Calculations with PBEsol in GPAW supplied the lattice parameter a and lattice parameter b shown below for 12 crystals of space group P1 that contain arsenic. Calculations of this kind do not show whether all of these crystals can be made, and some exist only on paper.

```
crystal         a (Å)  b (Å)
GaAlAs2          7.72  7.726
Cd2Ge2Bi2AsP     7.27  7.462
Al2Ga3InSb3As3   5.96  7.315
AlGa2In3As6      7.20  7.200
AlGaInAs3        7.12  7.118
Al3Ga2InAs6      7.04  7.040
Al3Ga4As7        5.69  6.967
Be2SiSnSb2As2    5.68  5.685
Ta2SbAsO8        5.17  5.542
Be2SiGeAs3P      5.30  5.308
Be2SiGeAs2P2     5.25  5.250
Be2SiGeAsP3      5.19  5.197
```

No crystal in the table exceeds the lattice parameter a of GaAlAs2, which is 7.72 Å, and none falls below that of Ta2SbAsO8, which is 5.17 Å. There is a general tendency for the lattice parameter b to be larger in crystals with a larger lattice parameter a. Compared with Al2Ga3InSb3As3, AlGaInAs3 has the larger lattice parameter a (7.12 Å against 5.96 Å) and yet the smaller lattice parameter b (7.118 Å against 7.315 Å). A mean lattice parameter a of 5.36 Å is found for the 4 crystals that contain beryllium, and one of 6.65 Å for the remainder.